# Crystals that contain iron: elastic constant C44 and density

Listed here are 17 crystals that contain iron with their elastic constant C44 and density, as calculated with PET-OMat-S in UPET 0.3.1. Mean atomic masses are taken from the formula of each crystal. They are not calculated results.

| crystal | structure | C44 (GPa) | mean atomic mass (u) | density (g/cm³) |
|---|---|---|---|---|
| MnFeNi3Ir3 | P-4m2 | 140.8 | 108 | 14.3 |
| AlFeBiAsO6 | R3 | 8.8 | 46 | 6.1 |
| VFe2 | CdI2 type | 27.8 | 54 | 7.8 |
| Al5FeCu4 | P4/mmm | 74.6 | 44 | 5.7 |
| FeW3 | R-3m | 110.8 | 152 | 16.6 |
| Fe3Co3Pt2 | P-4m2 | 105.6 | 92 | 12.1 |
| FeCo2Ni | P3m1 | 54.7 | 58 | 8.8 |
| ScFe2 | cubic Laves | 71.5 | 52 | 6.2 |
| MnFeCo3Pd3 | R-3m | 61.4 | 76 | 9.6 |
| FeCuSn2O6 | R3 | 44.4 | 45 | 6.3 |
| ScNbFe4 | P-6m2 | 52.5 | 60 | 7.4 |
| Li4ZnFeO4 | P-3m1 | 39.8 | 21 | 3.9 |
| ZrFe2O4 | spinel | 42.8 | 38 | 5.0 |
| Mn3Fe2Pt3 | P-4m2 | 95.4 | 108 | 13.1 |
| FeCoPt2 | Heusler | 111.6 | 126 | 15.1 |
| Fe3Ni2Pt | P3m1 | 38.8 | 80 | 10.8 |
| Mn2Fe4CoPt | P4/mmm | 104.4 | 73 | 10.1 |

I see a general tendency for the density to be higher in crystals whose elastic constant C44 is higher. The tendency does not hold for Al5FeCu4 and Fe3Ni2Pt: with 74.6 GPa the elastic constant C44 of Al5FeCu4 is higher than the 38.8 GPa of Fe3Ni2Pt, while the density of Al5FeCu4, 5.7 g/cm³, is lower than that of Fe3Ni2Pt, 10.8 g/cm³. The 4 crystals that contain oxygen have a mean elastic constant C44 of 33.9 GPa. The others average 80.8 GPa. I find the highest elastic constant C44 for MnFeNi3Ir3 and the lowest for AlFeBiAsO6, at 140.8 GPa and 8.8 GPa respectively.